Below are the band gap, mean nearest-neighbour distance and density of 11 crystals of space group Fm-3m, all computed with revTPSS using VASP.

| crystal | band gap (eV) | mean nearest-neighbour distance (Å) | density (g/cm³) |
|---|---|---|---|
| In2Ni6C | 0.00 | 2.0674 | 9.4 |
| K2TaNbO6 | 1.84 | 2.1720 | 5.8 |
| Cs2AgAsBr6 | 0.82 | 2.9267 | 4.7 |
| Sr2MgWO6 | 2.77 | 2.1153 | 6.4 |
| Mg2NbAlO6 | 1.60 | 2.0277 | 4.0 |
| Tl3SbBr6 | 1.01 | 3.0870 | 5.0 |
| TaNbCo6 | 0.00 | 2.5448 | 11.2 |
| Sr2AlBiO6 | 0.22 | 2.1117 | 6.6 |
| Ca2NbAlO6 | 2.87 | 2.0582 | 4.3 |
| Sr2NbAlO6 | 2.86 | 2.0941 | 5.4 |
| Ni6Cu2C | 0.00 | 1.9991 | 8.9 |

No clear trend connects band gap with mean nearest-neighbour distance in this table. Tl3SbBr6 has the largest mean nearest-neighbour distance in the table, 3.0870 Å, and Ni6Cu2C the smallest mean nearest-neighbour distance, 1.9991 Å.